**Poisson's ratio, longitudinal speed of sound and Debye temperature for a set of crystals that contain aluminium**

Calculations with MACE-MPA-0 in MACE give the Poisson's ratio, longitudinal speed of sound and Debye temperature of the 8 crystals that contain aluminium listed here. The mean atomic mass in the table is not a result of the calculations but follows directly from the chemical formula.

```
crystal         structure  Poisson's ratio  mean atomic mass (u)  longitudinal speed of sound (km/s)  elastic Debye temperature (K)
TaAl2Ir             I-4m2           0.3732                 106.8                                4.99                            303
Mg2AlInO5        P6_3/mmc           0.3284                  30.0                                7.16                            532
Al4AsP3                Cm           0.3041                  34.5                                7.50                            478
Hf2AlC           P6_3/mmc           0.2340                  99.0                                5.25                            400
Li3AlGa2O6           C2/m           0.2384                  23.6                                7.58                            710
Al5GaAs3N3           P3m1           0.3461                  39.3                                6.16                            396
Ba10Al10InSn         Pmm2           0.2456                  85.3                                3.55                            213
ScAl2         cubic Laves           0.2134                  33.0                                7.98                            602
```

The longitudinal speed of sound ranges from 3.55 km/s for Ba10Al10InSn to 7.98 km/s for ScAl2. On the whole, the Debye temperature and the longitudinal speed of sound rise together: where the Debye temperature is higher, the longitudinal speed of sound is mostly higher too. One counterexample is Mg2AlInO5, whose Debye temperature of 532 K is higher than that of Al4AsP3 (478 K), although its longitudinal speed of sound, 7.16 km/s, is lower than the 7.50 km/s of Al4AsP3.